Calculations with r2SCAN in VASP supplied the formation energy and density shown for the 7 crystals that contain lanthanum in this table. The column of mean atomic masses is derived from the formulas and is independent of the calculations.

| crystal | formation energy (eV/atom) | mean atomic mass (u) | density (g/cm³) |
|---|---|---|---|
| NaLaTi2O6 (I-42m) | -3.37 | 35.4 | 5.1 |
| La4Hf3TiO14 (R-3m) | -3.87 | 62.0 | 7.5 |
| La2YAlO6 (P2_1) | -3.73 | 49.0 | 5.4 |
| NaLaTa2O6 (Fm-3m) | -3.02 | 62.0 | 8.0 |
| La2Sb (I4/mmm) | -1.08 | 133.2 | 6.7 |
| La3Zn2Tl (P-3m1) | -0.39 | 125.3 | 7.4 |
| Ba2LaVCu2O8 (P4/mmm) | -2.51 | 51.4 | 6.6 |

The density ranges from 5.1 g/cm³ for NaLaTi2O6 to 8.0 g/cm³ for NaLaTa2O6. As a rule, though with exceptions, a crystal whose density is higher also has a higher mean atomic mass. Not every pair follows it, however. For NaLaTa2O6 the density is 8.0 g/cm³ and for La2Sb it is 6.7 g/cm³, so NaLaTa2O6 has the higher density, but its mean atomic mass of 62.0 u is lower than the 133.2 u found for La2Sb. The lower density of La2Sb comes entirely from the space its atoms occupy. At 33.03 Å³ per atom, compared with 12.84 Å³ for NaLaTa2O6, the larger volume more than offsets the heavier atoms. With a density of 7.5 g/cm³ for La4Hf3TiO14 and 7.4 g/cm³ for La3Zn2Tl, the two are close in this respect, whereas the mean atomic mass is 62.0 u for La4Hf3TiO14 and 125.3 u for La3Zn2Tl.

Whether every one of these crystals can be synthesised is not something these calculations reveal, and some are known only as hypothetical structures.